We calculated density and volume per atom for 8 crystals that contain tantalum with EAM, using LAMMPS 22 Jul 2025, and put the results in the table below. The mean atomic mass is fixed by the formula alone and isn't an output of the calculations.

| crystal | structure | mean atomic mass (u) | density (g/cm³) | volume per atom (Å³) |
|---|---|---|---|---|
| TiTaMo10 | I4/mmm | 99 | 10.35 | 15.9 |
| TaPtMo2 | P4_2/mmc | 142 | 14.22 | 16.6 |
| TaMo | I4_1/amd | 138 | 13.82 | 16.6 |
| TaW | Cmm2 | 182 | 18.03 | 16.8 |
| TaW | Cmme | 182 | 18.02 | 16.8 |
| TaAl10W | P312 | 53 | 5.21 | 16.8 |
| TiTaAl4 | F222 | 56 | 5.32 | 17.5 |
| Ti5Ta | P-62m | 70 | 6.54 | 17.8 |

Of all the crystals listed, TaW (Cmm2) comes out with the highest density, 18.03 g/cm³, while TaAl10W has the lowest, 5.21 g/cm³. Roughly speaking, crystals with a higher mean atomic mass tend to have a higher density too.